The table below lists the calculated maximum atomic spin moment and gap between filled and empty levels of 8 point defects in crystals that contain sulfur, obtained with PBE+D3(BJ) in VASP 6.6.1. These values were computed on structures relaxed beforehand with PBEsol.

\begin{tabular}{lrrrr}
\hline
crystal & crystal structure & defect & max. spin moment of an atom (μB) & gap between filled and empty levels (eV) \\
\hline
ZnS & P6\_3mc & Zn vacancy (site 3 of 3), cell of 35 atoms & 0.005 & 0.000 \\
Bi2S3 & – & 8.33\% P, sheet & 0.163 & 0.000 \\
Al2H2SO3 & – & Al vacancy (4-fold site), sheet, cell of 31 atoms & 0.210 & 0.140 \\
BaS & I4/mmm & 6.25\% Sb, +1\% biaxial strain in the (001) plane & 0.263 & 0.000 \\
CaSO4 & Pmn2\_1 & Ca vacancy, cell of 23 atoms & 0.291 & 0.000 \\
LiCSN & P6\_3mc & 25\% O & 0.299 & 0.665 \\
CsHSO4 & P2\_1/c & N-doped, cell of 28 atoms & 0.517 & 0.931 \\
CdSO4 & Pmn2\_1 & S-on-Cd antisite, cell of 24 atoms & 0.965 & 0.470 \\
\hline
\end{tabular}

Gap between filled and empty levels and maximum atomic spin moment tend to move together here, a larger gap between filled and empty levels mostly coming with a larger maximum atomic spin moment. Compare the Al vacancy in Al2H2SO3 with the Ca vacancy in CaSO4. With 0.140 eV against 0.000 eV, the Al vacancy in Al2H2SO3 has the larger gap between filled and empty levels, and still its maximum atomic spin moment is smaller: 0.210 μB against 0.291 μB.